This table holds calculated density of states near the Fermi level, mean nearest-neighbour distance and density for 14 crystals of space group P4mm. The method was rev-vdW-DF2, and the program was VASP. The mean atomic mass was not computed in these runs. It is set by the composition.

```
crystal	DOS within 0.2 eV of the Fermi level (states/eV per atom)	mean nearest-neighbour distance (Å)	density (g/cm³)	mean atomic mass (u)
Hg3SnTeSe3	0.4	2.8554	8.713	135.62
GeSnTe2	0.4	2.9865	6.212	111.63
V2TeI2O	0.9	2.5182	6.130	83.21
Cu2ZnSnSe4	0.5	2.5209	5.557	78.38
Fe2AsI	0.6	2.4769	6.593	78.38
MgCdSe2	0.1	2.6644	4.223	73.66
CoBiS3	0.7	2.3150	6.107	72.82
InFePBr	0.7	2.5653	5.352	70.39
Mg2Zn2Te2SeS	0.1	2.6279	5.115	68.20
CaZnSn2S4	0.2	2.6207	4.253	58.89
Ni2AsCl	0.8	2.3554	5.569	56.94
Fe2AsCl	0.5	2.4233	5.194	55.52
ZnCuSn2O4	0.3	2.0491	5.368	53.79
TiNbCr2N2	0.4	2.0466	7.010	45.46
```

- Of all entries, GeSnTe2 shows the largest mean nearest-neighbour distance, 2.9865 Å. At the other end is TiNbCr2N2, with 2.0466 Å.
- A larger mean nearest-neighbour distance usually goes with a higher mean atomic mass in this table.
- Compare Mg2Zn2Te2SeS and Fe2AsI. Mg2Zn2Te2SeS has the larger mean nearest-neighbour distance, 2.6279 Å against 2.4769 Å. Its mean atomic mass, 68.20 u, is still lower than the 78.38 u of Fe2AsI.